Here are 17 crystals of space group R-3c with their effective electron mass, maximum zone-centre phonon frequency without LO shift and refractive index, calculated with PBE using VASP 6.6.1.

```
crystal  electron mass (mₑ)  max. phonon at Γ, no LO shift (cm⁻¹)  long-wavelength refractive index
Ga2O3                 0.208                                642.84                             2.118
Al2O3                 0.373                                719.53                             1.806
LaGaO3                0.473                                661.39                             2.232
YGaO3                 0.492                                671.35                             2.153
Y2O3                  0.497                                565.37                             2.035
GaBO3                 0.535                               1205.44                             1.929
AlF3                  0.543                                685.20                             1.392
CdCO3                 0.564                               1353.56                             1.823
Mg4PdO6               0.565                                680.32                             2.326
ZnCO3                 0.654                               1369.54                             1.848
YScO3                 0.668                                669.69                             2.180
LaAlO3                0.969                                727.19                             2.169
MgCO3                 1.168                               1415.79                             1.655
ScBO3                 1.553                               1190.96                             1.977
Sc2O3                 1.722                                623.53                             2.186
CaCO3                 1.807                               1399.48                             1.649
NaNO3                 2.453                               1368.10                             1.487
```

MgCO3 has the highest maximum zone-centre phonon frequency without LO shift in the table, at 1415.79 cm⁻¹, and Y2O3 the lowest, at 565.37 cm⁻¹. Broadly speaking, a crystal with a higher maximum zone-centre phonon frequency without LO shift has a lower refractive index, but the pattern is not strict. Compare Mg4PdO6 with Y2O3. The maximum zone-centre phonon frequency without LO shift of Mg4PdO6 is higher (680.32 cm⁻¹ against 565.37 cm⁻¹), and still its refractive index of 2.326 is higher than that of Y2O3, which is 2.035.